# Formation energy and volume per atom: results for crystals of four elements

For 10 crystals of four elements, we calculated formation energy and volume per atom with HSE06 in VASP. The results are in the table.

```
crystal      structure  formation energy (eV/atom)  volume per atom (Å³)
MgHg2PbTe4         R3m                     −0.4404                37.767
Cd2Si2Sb3As         C2                     −0.0361                28.524
Zn2AlCuTe4        Aem2                     −0.5506                28.358
AlAuHg2S4        I-42m                     −0.4519                23.354
Mg5TeSe3S           Cm                     −1.3134                20.900
LaAlAu2O4         C2/m                     −1.9552                14.969
Sr2RuBiO6        Fm-3m                     −1.8084                14.608
ZnAlNO          Pmc2_1                     −1.6136                11.085
Li6PBrO5         F-43m                     −2.2866                10.896
MgAlGaO4          Imma                     −2.7012                 9.902
```

In most cases, the crystal with the larger volume per atom also has the higher formation energy. LaAlAu2O4 and ZnAlNO break the trend. With 14.969 Å³, the volume per atom of LaAlAu2O4 is larger than the 11.085 Å³ of ZnAlNO. The formation energy of LaAlAu2O4 is lower, though: −1.9552 eV/atom against −1.6136 eV/atom.